# Computed gap between filled and empty levels and defect formation energy for point defects in crystals that contain zinc

Here we collect the gap between filled and empty levels and defect formation energy of 10 point defects in crystals that contain zinc. Every value was calculated with PBEsol, using VASP.

| crystal | crystal structure | defect | gap between filled and empty levels (eV) | defect formation energy (eV) |
|---|---|---|---|---|
| Mg2Zn4Te3S3 | P3m1 | Mg vacancy (site 2 of 2), cell of 35 atoms | 0.000 | 4.18 |
| ZnSe2 | Pa-3 | Se-on-Zn antisite, cell of 24 atoms | 0.000 | 3.50 |
| NaZnAs | P4/nmm | Zn interstitial, cell of 25 atoms | 0.000 | 2.17 |
| ZnGeN2 | R3m | O interstitial, −0.8% biaxial strain in the (0001) plane, cell of 29 atoms | 0.015 | 0.96 |
| MgZnCdO3 | P3m1 | Zn-on-Mg antisite (site 1 of 2), cell of 36 atoms | 0.168 | 2.39 |
| Zn3Te2Se | P3m1 | Se-on-Te antisite (site 2 of 4), cell of 36 atoms | 0.510 | −0.53 |
| ZnCd4Te4Se | R3m | Te vacancy (site 4 of 4), cell of 29 atoms | 0.524 | 2.37 |
| MnZnTe2 | P-4m2 | Mn-on-Zn antisite, cell of 32 atoms | 0.890 | 0.93 |
| ZnWO4 | P2/c | O vacancy (3-fold site), cell of 23 atoms | 1.440 | 4.91 |
| MgZn2O3 | I-4m2 | O vacancy (next to 4 Zn), cell of 29 atoms | 2.269 | 3.82 |

Sorting by gap between filled and empty levels leaves the defect formation energy scattered without a clear pattern. On average, the defect formation energy is 3.71 eV for the 3 crystals that contain oxygen and 1.94 eV for the rest. Looking down the defect formation energy column, the largest value belongs to the O vacancy in ZnWO4 (4.91 eV) and the smallest to the Se-on-Te antisite in Zn3Te2Se (−0.53 eV).

All defects here are neutral. Their energies refer to atoms exchanged with the pure elements.